### Young's modulus, elastic constant C13 and formation energy computed for a set of crystals that contain lead

We calculated Young's modulus, elastic constant C13 and formation energy for 13 crystals that contain lead. All values come from PBEsol calculations carried out in the unnamed plane-wave code.

| crystal | structure | Young's modulus (GPa) | C13 (GPa) | formation energy (eV/atom) |
|---|---|---|---|---|
| Ba2Ti3PbO9 | P-3m1 | 273.70 | 105 | -2.937 |
| BaSrHfPbO6 | P4_2/mmc | 205.68 | 75 | -2.557 |
| ZrTiPb2O6 | P4mm | 119.90 | 84 | -2.455 |
| ZrTiPb2O6 | P4/mmm | 229.77 | 107 | -2.414 |
| Ba2RuPbO6 | P4/mmm | 168.35 | 52 | -1.765 |
| TiRuPb2O6 | P4/mmm | 211.17 | 126 | -1.691 |
| CaPb3Se2S2 | P4/mmm | 78.42 | 16 | -0.927 |
| CdPb2SeS2 | P-3m1 | 65.90 | 51 | -0.529 |
| SnPb3Te2Se2 | R3m | 73.11 | 38 | -0.428 |
| Li2HgPbTe4 | I-42m | 18.74 | 22 | -0.371 |
| Nb2PbC | P6_3/mmc | 206.07 | 118 | -0.370 |
| LiPbP | P4_2/mmc | 23.88 | 29 | -0.129 |
| Ge2Pb3C | P3m1 | 51.73 | 32 | 0.814 |

As a rule, though not without exceptions, the Young's modulus is higher for crystals whose elastic constant C13 is higher. The tendency does not hold for Ge2Pb3C and CaPb3Se2S2. Although the elastic constant C13 of Ge2Pb3C is higher (32 GPa compared with 16 GPa), its Young's modulus of 51.73 GPa is lower than the 78.42 GPa of CaPb3Se2S2. Separating the table into crystals that contain titanium and those that do not gives mean elastic constants C13 of 106 GPa for the 4 in the first group and 48 GPa for the rest. The highest elastic constant C13 in the table belongs to TiRuPb2O6 (126 GPa), the lowest to CaPb3Se2S2 (16 GPa).

These results do not tell us whether all of the crystals can be made. Some of them exist only on paper.